We calculated the lattice parameters a of 9 crystals of the Cu3Au type with PBE in VASP. The table gives the values. The column for mean atomic mass was filled in from the formulas, not from the calculations.

\begin{tabular}{lrr}
\hline
crystal & a (Å) & mean atomic mass (u) \\
\hline
CsGe3 & 4.795 & 87.70 \\
TaI3 & 4.868 & 140.41 \\
Ba3Zn & 5.733 & 119.34 \\
NaMo3 & 4.040 & 77.71 \\
Sn3Br & 4.838 & 109.01 \\
Na3Rh & 4.460 & 42.97 \\
Hf3B & 4.123 & 136.57 \\
PdGe3 & 4.138 & 81.08 \\
GaO3 & 3.295 & 29.43 \\
\hline
\end{tabular}

Ba3Zn gave the largest lattice parameter a of all the crystals listed (5.733 Å), and GaO3 gave the smallest lattice parameter a (3.295 Å). A higher mean atomic mass tended to go with a larger lattice parameter a in this set. Comparing Hf3B with CsGe3 went against the tendency: the mean atomic mass of Hf3B was higher (136.57 u against 87.70 u), yet its lattice parameter a was smaller (4.123 Å against 4.795 Å).